The table below gives the elastic constant C12, shear modulus and volume per atom of 10 crystals of two elements. All values were obtained from MACE-MPA-0+D3(BJ) calculations carried out in MACE.

\begin{tabular}{lrrrr}
\hline
crystal & structure & C12 (GPa) & shear modulus (GPa) & volume per atom (Å³) \\
\hline
CdTe2 & Pa-3 & 31 & 14 & 30.3 \\
CdTe & P3\_221 & 31 & 18 & 30.7 \\
SiS2 & P4\_2/nmc & 8 & 18 & 20.4 \\
KF & rock salt & 12 & 18 & 19.1 \\
BaSe & rock salt & 17 & 25 & 35.9 \\
WS2 & R3m & 56 & 37 & 17.7 \\
SiO2 & P3\_221 & 10 & 42 & 12.6 \\
HfO2 & P4\_2/nmc & 250 & 57 & 11.0 \\
NbAs & I4\_1md & 206 & 107 & 16.9 \\
NbP & I4\_1md & 200 & 122 & 15.1 \\
\hline
\end{tabular}

The largest volume per atom in the table is that of BaSe (35.9 Å³), and the smallest is that of HfO2 (11.0 Å³). Crystals with a higher shear modulus generally have a smaller volume per atom. The comparison of BaSe with CdTe2 runs counter to this trend. Although BaSe has the higher shear modulus of the two (25 GPa against 14 GPa), its volume per atom is larger (35.9 Å³ against 30.3 Å³).